Calculations with LDA in SIESTA give the work function and density of states near the Fermi level of the 13 films that contain nickel collected in the table. Before these calculations, the structures were relaxed with PBE.

| crystal | crystal structure | film | work function (eV) | DOS within 0.2 eV of the Fermi level (states/eV per atom) |
|---|---|---|---|---|
| NiPtSi2(010) | Pmn2_1 | 5.4 Å | 5.160 | 0.624 |
| CoNiSi2As2(11-20) | R3m | 6.1 Å | 4.933 | 0.590 |
| TaNi3(100) | Pmmn | 6.4 Å | 4.844 | 0.460 |
| AlNi(110) | CsCl type | 10.2 Å | 4.825 | 0.498 |
| NbNi3(100) | Pmmn | 6.4 Å | 4.779 | 0.515 |
| NiGe(001) | Pnma | 8.8 Å | 4.636 | 0.523 |
| YNi2Ge2(100) | I4/mmm | 4.1 Å | 4.420 | 0.657 |
| Ni3Bi4(001) | C2/m | 16.6 Å | 4.245 | 0.579 |
| TiNiSi(100) | P4/nmm | 7.2 Å | 4.193 | 1.073 |
| Fe2CoNi(010) | Cm | 7.5 Å | 4.185 | 1.036 |
| Al2Ni(001) | Immm | 4.0 Å | 4.018 | 0.754 |
| Hf2AlNi2(100) | P4/mbm | 3.5 Å | 3.545 | 0.988 |
| ZrAlNi(10-10) | P-62m | 11.9 Å | 3.492 | 0.717 |

Crystals with a larger work function mostly have a lower density of states near the Fermi level. An exception is NiPtSi2(010): its work function is larger than that of NbNi3(100) (5.160 eV against 4.779 eV), yet its density of states near the Fermi level is higher (0.624 states/eV per atom against 0.515 states/eV per atom).

A similar departure is seen with TiNiSi(100) and ZrAlNi(10-10). The work function of TiNiSi(100) is larger than that of ZrAlNi(10-10), 4.193 eV against 3.492 eV, but its density of states near the Fermi level, 1.073 states/eV per atom, is higher than that of ZrAlNi(10-10), which is 0.717 states/eV per atom. No crystal in the table exceeds TiNiSi(100) in density of states near the Fermi level, which reaches 1.073 states/eV per atom there, and none falls below TaNi3(100), at 0.460 states/eV per atom. A similar work function does not mean a similar density of states near the Fermi level. For Hf2AlNi2(100) the values are 3.545 eV and 0.988 states/eV per atom, for ZrAlNi(10-10) they are 3.492 eV and 0.717 states/eV per atom.